## Calculated maximum gap near the Fermi level and distance to the site's neighbours for point defects in crystals that contain phosphorus

CP2K 2026.2 was used to calculate the maximum gap near the Fermi level and distance to the site's neighbours of 10 point defects in crystals that contain phosphorus with PBE+D3, and the results were entered in the table.

| crystal | crystal structure | defect | max. gap near the Fermi level (eV) | mean distance to neighbours (Å) |
|---|---|---|---|---|
| Al7As6P | Imm2 | Ge-doped, cell of 28 atoms | 0.905 | 2.515 |
| Al4AsP3 | Amm2 | 6.25% Pb | 1.017 | 2.698 |
| GaIn2P3 | P3m1 | Mg-doped, cell of 24 atoms | 0.526 | 2.508 |
| Ga2InAsP2 | P3m1 | 12.5% Si | 0.534 | 2.462 |
| Al2AsP | R3m | S-doped, +1.5% biaxial strain in the (0001) plane, cell of 28 atoms | 1.538 | 2.455 |
| Cd2PCl | R3m | Se-doped, +2.4% biaxial strain in the (0001) plane, cell of 28 atoms | 0.505 | 2.696 |
| K4HgP2 | R-3m | Sr-doped, cell of 28 atoms | 0.918 | 3.621 |
| Al2GaAsP2 | P3m1 | Zn-doped, cell of 24 atoms | 1.243 | 2.427 |
| Al4As3P | Pmm2 | Sn-doped, cell of 32 atoms | 0.944 | 2.618 |
| P | – | 6.25% Sb, sheet | 0.869 | 2.581 |

The maximum gap near the Fermi level and the distance to the site's neighbours showed no evident connection among these crystals. No crystal in the table exceeded Sr-doped K4HgP2 in distance to the site's neighbours, which came to 3.621 Å, and none fell below Zn-doped Al2GaAsP2, at 2.427 Å.